### Calculated density and mean nearest-neighbour distance for crystals of space group P3m1

Below are the density and mean nearest-neighbour distance for 12 crystals of space group P3m1. All values come from PBE+D3(BJ) calculations that I ran in CP2K 2026.2.

| crystal | density (g/cm³) | mean nearest-neighbour distance (Å) |
|---|---|---|
| Hg2AsI | 8.404 | 2.82 |
| GaIn3Te4 | 5.598 | 2.76 |
| In6SbAs5 | 5.495 | 2.66 |
| ZnSnAs2 | 5.424 | 2.52 |
| InAlN2 | 5.395 | 1.96 |
| Ge3Sn | 5.315 | 2.54 |
| Al3CuAg | 5.273 | 2.50 |
| AlGaIn2Sb4 | 5.245 | 2.73 |
| Al2GaAs3 | 4.223 | 2.45 |
| AlGaSbP | 4.206 | 2.45 |
| Si3GeC2 | 3.920 | 1.97 |
| Al2PN | 2.762 | 2.04 |

- No crystal in the table exceeds Hg2AsI in density (8.404 g/cm³), and none falls below Al2PN (2.762 g/cm³).
- I see a tendency for the mean nearest-neighbour distance to follow the density: where the density is higher, the mean nearest-neighbour distance is mostly larger too.
- An example against the trend: InAlN2 has a higher density than Al2GaAs3, 5.395 g/cm³ compared with 4.223 g/cm³, and still a smaller mean nearest-neighbour distance, 1.96 Å compared with 2.45 Å.
- The same happens with ZnSnAs2 and AlGaIn2Sb4. Although ZnSnAs2 has the higher density (5.424 g/cm³ versus 5.245 g/cm³), its mean nearest-neighbour distance is smaller: 2.52 Å against 2.73 Å for AlGaIn2Sb4.
- With values of 5.495 g/cm³ and 5.395 g/cm³, In6SbAs5 and InAlN2 are almost equal in density, yet their mean nearest-neighbour distance differs clearly: 2.66 Å against 1.96 Å.